### Table of volume per atom and density for crystals that contain barium

I ran CHGNet 0.3.0 calculations in the chgnet package for 10 crystals that contain barium, and the table gives the volume per atom and density that came out of them. Unlike the other columns, the mean atomic mass follows from the formula alone.

| crystal | volume per atom (Å³) | mean atomic mass (u) | density (g/cm³) |
|---|---|---|---|
| BaNbAl2O6 (I-42m) | 11.1 | 38.0 | 5.667 |
| BaSrTi2O6 (P4mm) | 12.9 | 41.7 | 5.358 |
| BaHfAl2O6 (P4/mmm) | 10.7 | 46.6 | 7.245 |
| Ba4Nb2AlFeO12 (Amm2) | 13.7 | 50.5 | 6.140 |
| BaSrHfTiO6 (P4/nmm) | 13.7 | 54.7 | 6.652 |
| BaLaPbPO6 (F-43m) | 14.0 | 61.0 | 7.220 |
| Ba2LaIrO6 (R-3) | 16.2 | 70.2 | 7.204 |
| BaIrO3 (cubic perovskite) | 13.6 | 75.5 | 9.200 |
| BaMn2As2 (I4/mmm) | 21.6 | 79.4 | 6.106 |
| BaCu2As2 (I4/mmm) | 20.8 | 82.9 | 6.619 |

On the whole, the mean atomic mass is higher where the volume per atom is larger, though not in every case. Compare BaLaPbPO6 with BaIrO3. Although BaLaPbPO6 has the larger volume per atom, 14.0 Å³ against 13.6 Å³, its mean atomic mass of 61.0 u is lower than that of BaIrO3, 75.5 u. If I take the 3 crystals that contain aluminium, their volumes per atom average 11.8 Å³. For the rest of the table the average is 16.1 Å³.